For 13 crystals of space group Pbam, the minimum direct gap, formation energy and mean nearest-neighbour distance were calculated in the unnamed code with r2SCAN, and the table collects the results.

| crystal | minimum direct gap (eV) | formation energy (eV/atom) | mean nearest-neighbour distance (Å) |
|---|---|---|---|
| Nb2Pd3Te8 | 0.4 | -0.49 | 2.6553 |
| Nb2Se5 | 0.3 | -0.56 | 2.4233 |
| Nb2Pd3Se8 | 0.8 | -0.73 | 2.4792 |
| Nb2S5 | 0.6 | -0.81 | 2.2870 |
| Nb2Pd3S8 | 1.0 | -0.85 | 2.3620 |
| Cd2SnO4 | 1.2 | -1.55 | 2.1286 |
| Cd2SiO4 | 1.7 | -1.87 | 1.9358 |
| Zn2SiO4 | 3.1 | -2.09 | 1.8495 |
| Ca2PtO4 | 1.8 | -2.21 | 2.1197 |
| HfCd2O4 | 2.0 | -2.30 | 2.1346 |
| Mg2SnO4 | 3.7 | -2.47 | 2.0288 |
| Ca2SnO4 | 3.5 | -2.73 | 2.1536 |
| Ta2O5 | 3.6 | -2.97 | 1.8571 |

On the whole, the mean nearest-neighbour distance fell as the minimum direct gap rose, though not in every case. A counterexample was Ca2SnO4 compared with Cd2SiO4. Its minimum direct gap of 3.5 eV exceeded the 1.7 eV of Cd2SiO4, but its mean nearest-neighbour distance of 2.1536 Å was larger than the 1.9358 Å of Cd2SiO4. For Nb2Pd3S8 2.3620 Å, Nb2Pd3Se8 2.4792 Å, Nb2Pd3Te8 2.6553 Å, the mean nearest-neighbour distance went up with each step down the group. The smallest mean nearest-neighbour distance in the table belonged to Zn2SiO4 (1.8495 Å), the largest to Nb2Pd3Te8 (2.6553 Å).